Density and volume per atom of crystals that contain antimony

The table below lists the density and volume per atom of 14 crystals that contain antimony, calculated with rVV10 in the unnamed code. Unlike the other columns, the mean atomic mass comes from the formula alone and not from the calculations.

```
crystal        structure  density (g/cm³)  volume per atom (Å³)  mean atomic mass (u)
Al2B4SbN5             Cm             2.76                  14.5                 24.08
B2SbN               Amm2             3.72                  17.6                 39.35
AlGaSbP              R3m             4.02                  25.7                 62.36
TiAl2GaSb2As2       Pmm2             4.26                  27.5                 70.61
GaGe2SbSe5          P3m1             5.48                  24.6                 81.29
SbTeI               P3m1             5.59                  37.3                125.42
Ge2SnSb6Te9S3         Cm             5.68                  31.2                106.62
InSbSe3              R3m             5.75                  27.4                 94.70
GeSb2Te2Se2           Cm             5.77                  30.0                104.18
VGe2SbTe5           P3m1             6.04                  29.2                106.22
Sn2Sb2O5           P-3m1             6.25                  16.6                 62.33
GaInSbN             P3m1             6.29                  21.1                 80.08
BiSbSe3             C2/m             6.45                  29.2                113.53
Pb2Sb2O5           P-3m1             7.95                  17.1                 81.99
```

Sorting the table by mean atomic mass shows the volume per atom changing in the same direction in most cases, if not in all. Among the crystals that break the pattern are Pb2Sb2O5 and AlGaSbP, where a higher mean atomic mass for Pb2Sb2O5 (81.99 u against 62.36 u) goes with a smaller volume per atom (17.1 Å³ against 25.7 Å³). The same pattern is broken again by GaGe2SbSe5 and TiAl2GaSb2As2. Here GaGe2SbSe5 shows the higher mean atomic mass (81.29 u, while TiAl2GaSb2As2 has 70.61 u), and still the volume per atom of GaGe2SbSe5, 24.6 Å³, is smaller than the 27.5 Å³ of TiAl2GaSb2As2. No crystal here exceeds SbTeI in volume per atom, and none falls below Al2B4SbN5, whose value of 14.5 Å³ compares with 37.3 Å³ for SbTeI. Separating out the 4 crystals that contain tellurium gives a mean volume per atom of 31.9 Å³ for that group and 22.1 Å³ for the remainder.